Crystals of three elements: formation energy and mean nearest-neighbour distance

Listed here are 14 crystals of three elements with their formation energy and mean nearest-neighbour distance, calculated at the PBE level using SIESTA.

```
crystal             formation energy (eV/atom)  mean nearest-neighbour distance (Å)
Si3Ge2Sn3 (Cm)                            0.18                               2.5583
Mg2ZnTl (F-43m)                           0.12                               3.0672
Si6GeSn5 (Cm)                             0.12                               2.4913
PdPt3Bi8 (R-3)                           -0.16                               2.8257
TaVSe5 (I4mm)                            -0.22                               2.3805
MgAuSn (P6_3mc)                          -0.27                               2.8074
VCo4Si10 (I4/mmm)                        -0.35                               2.3396
Tl2HCl (P4/mbm)                          -0.36                               2.7855
Co4PdSi10 (I4/mmm)                       -0.39                               2.3315
NaAgO (P4/nmm)                           -0.57                               2.3879
TiW2N3 (P-6m2)                           -0.92                               2.1676
ScAl3N4 (Pm-3m)                          -1.44                               2.1126
AlGaO3 (R32)                             -2.47                               1.9210
HfSnO4 (C2/m)                            -2.49                               2.0796
```

At 3.0672 Å, the mean nearest-neighbour distance of Mg2ZnTl is the largest in the set. The smallest mean nearest-neighbour distance belongs to AlGaO3, with 1.9210 Å. The table shows a general trend of larger mean nearest-neighbour distances in crystals with higher formation energies. The tendency does not hold for Si3Ge2Sn3 and PdPt3Bi8. The formation energy is 0.18 eV/atom for Si3Ge2Sn3 and -0.16 eV/atom for PdPt3Bi8, so it is higher for Si3Ge2Sn3, whereas the mean nearest-neighbour distance of Si3Ge2Sn3 (2.5583 Å) is smaller than that of PdPt3Bi8 (2.8257 Å).